Using PBE+D3(BJ) as implemented in VASP, the formation energy, density of states near the Fermi level and mean nearest-neighbour distance were calculated for 11 crystals of space group Cm that contain selenium. The results are shown below. No calculation is needed for the mean atomic mass, which is determined by the formula alone.

<table>
<tr><th>crystal</th><th>mean atomic mass (u)</th><th>formation energy (eV/atom)</th><th>DOS within 0.2 eV of the Fermi level (states/eV per atom)</th><th>mean nearest-neighbour distance (Å)</th></tr>
<tr><td>Pt3Se5S</td><td>112.46</td><td>-0.39</td><td>0.193</td><td>2.4844</td></tr>
<tr><td>VInSe2S2</td><td>64.64</td><td>-0.49</td><td>0.265</td><td>2.4337</td></tr>
<tr><td>HfSnTeSe3</td><td>110.29</td><td>-0.71</td><td>0.283</td><td>2.7203</td></tr>
<tr><td>Pt3TeSe5</td><td>123.08</td><td>-0.37</td><td>0.283</td><td>2.5439</td></tr>
<tr><td>Zn2Si2Te3Se3</td><td>80.66</td><td>-0.13</td><td>0.299</td><td>2.4614</td></tr>
<tr><td>ReWSnSe6</td><td>106.95</td><td>-0.21</td><td>0.340</td><td>2.5781</td></tr>
<tr><td>NbW2SeS5</td><td>77.76</td><td>-0.96</td><td>0.341</td><td>2.4233</td></tr>
<tr><td>Ta2NbTe4Se2</td><td>124.79</td><td>-0.54</td><td>0.346</td><td>2.6447</td></tr>
<tr><td>Ga2Sb2Te5Se</td><td>109.99</td><td>-0.16</td><td>0.358</td><td>2.8042</td></tr>
<tr><td>Re3TeSe4S</td><td>114.91</td><td>-0.16</td><td>0.419</td><td>2.4725</td></tr>
<tr><td>VSnSeS3</td><td>57.47</td><td>-0.58</td><td>0.489</td><td>2.4238</td></tr>
</table>

In this table, the density of states near the Fermi level and the mean atomic mass show no clear relation.